For 6 crystals of the NiAs type that contain sulfur, I calculated the lattice parameter c, electron mean free path at 300 K and mean nearest-neighbour distance with PBEsol as implemented in the unnamed code. The results are collected in the following table.

| crystal | c (Å) | electron mean free path at 300 K (nm) | mean nearest-neighbour distance (Å) |
|---|---|---|---|
| LaS | 7.30 | 6 | 2.9373 |
| ZrS | 7.01 | 9 | 2.6128 |
| ScS | 6.37 | 6 | 2.5945 |
| HfS | 7.00 | 10 | 2.5857 |
| NbS | 6.60 | 2 | 2.5002 |
| TiS | 6.41 | 5 | 2.4483 |

The mean nearest-neighbour distance and the lattice parameter c mostly rise together in this table: a larger mean nearest-neighbour distance usually goes with a larger lattice parameter c. This does not hold for ScS and NbS. Although the mean nearest-neighbour distance of ScS is larger (2.5945 Å compared with 2.5002 Å), its lattice parameter c of 6.37 Å is smaller than the 6.60 Å of NbS. Of the crystals in the table, LaS has the largest mean nearest-neighbour distance (2.9373 Å) and TiS the smallest (2.4483 Å).